The lattice parameter a and elastic constant C33 of crystals of the WC type

The table covers 9 crystals of the WC type. Its columns give the lattice parameter a and elastic constant C33. Every value comes from a calculation with SevenNet-l3i5 in SevenNet.

```
crystal  a (Å)  C33 (GPa)
CoCu     2.502      396.0
CoRh     2.650      366.8
CuRh     2.689      302.9
CoPt     2.711      349.6
CoAg     2.712      213.9
AgMo     2.783      285.1
LiPd     2.806      115.9
MoN      2.885      674.4
TiN      2.888      943.4
```

In lattice parameter a, TiN leads the table with 2.888 Å. CoCu comes last with 2.502 Å. Knowing the elastic constant C33 of a crystal in this table says little about its lattice parameter a. Averaged over the 4 crystals that contain cobalt, the lattice parameter a is 2.644 Å. Averaged over the others, it is 2.810 Å.